This table covers 8 crystals that contain niobium. Its columns give the mean nearest-neighbour distance and minimum direct gap, computed with vdW-DF-cx using SIESTA 5.4.2.

| crystal | structure | mean nearest-neighbour distance (Å) | minimum direct gap (eV) |
|---|---|---|---|
| NbRhGe | half-Heusler | 2.5738 | 0.989 |
| NbRhSi | half-Heusler | 2.5442 | 0.746 |
| LiNbO2 | P6_3/mmc | 2.1248 | 1.654 |
| NaNbO3 | P4mm | 2.0752 | 2.466 |
| Li5NbO5 | C2/m | 1.9942 | 3.110 |
| LiNbO3 | R-3c | 1.9902 | 2.522 |
| LiScNbAlO6 | Pm | 1.8970 | 3.762 |
| K3NbO8 | I-42m | 1.8471 | 2.875 |

Put the minimum direct gap next to the mean nearest-neighbour distance. Where the minimum direct gap is larger, the mean nearest-neighbour distance is mostly smaller. Not every pair follows this. For NbRhGe, the minimum direct gap is 0.989 eV, above the 0.746 eV of NbRhSi. But the mean nearest-neighbour distance of NbRhGe is 2.5738 Å, which is larger than the 2.5442 Å of NbRhSi. In the table, NbRhGe has the largest mean nearest-neighbour distance. That value is 2.5738 Å. At the other end sits K3NbO8, with 1.8471 Å.